# Band gap, mean nearest-neighbour distance, surface energy and electron affinity of films that contain sulfur

For 9 films that contain sulfur, this entry gives band gap, mean nearest-neighbour distance, surface energy and electron affinity as obtained from PBE calculations in VASP.

\begin{tabular}{lrrrrrr}
\hline
crystal & crystal structure & film & band gap (eV) & mean nearest-neighbour distance (Å) & surface energy (J/m²) & electron affinity (eV) \\
\hline
ZnS(11-20) & wurtzite & 3.8 Å & 3.12 & 2.266 & 0.3 & 3.19 \\
CdS(110) & zinc blende & 4.2 Å & 2.10 & 2.481 & 0.3 & 3.91 \\
MgZn2SeS2(11-20) & P3m1 & 5.9 Å & 2.46 & 2.349 & 0.4 & 3.53 \\
As2Te2S(010) & C2/m & 7.7 Å & 0.79 & 2.465 & 0.1 & 4.32 \\
Pb2TeS(110) & P4/mmm & 9.5 Å & 0.32 & 3.002 & 0.2 & 4.07 \\
GaInS3(10-10) & R32 & 7.4 Å & 1.33 & 2.380 & 0.0 & 4.94 \\
SrS(110) & rock salt & 12.8 Å & 2.20 & 2.935 & 0.8 & 1.95 \\
AlInS3(10-10) & R-3 & 7.3 Å & 1.48 & 2.322 & 0.2 & 4.90 \\
Cd4HgS5(11-20) & R3m & 6.3 Å & 1.52 & 2.512 & 0.3 & 4.31 \\
\hline
\end{tabular}

The electron affinity ranges from 1.95 eV for SrS(110) to 4.94 eV for GaInS3(10-10). Crystals with a larger electron affinity tend to have a lower surface energy. Compared with ZnS(11-20), MgZn2SeS2(11-20) has a larger electron affinity, 3.53 eV against 3.19 eV. Even so, its surface energy of 0.4 J/m² is higher than that of ZnS(11-20), 0.3 J/m².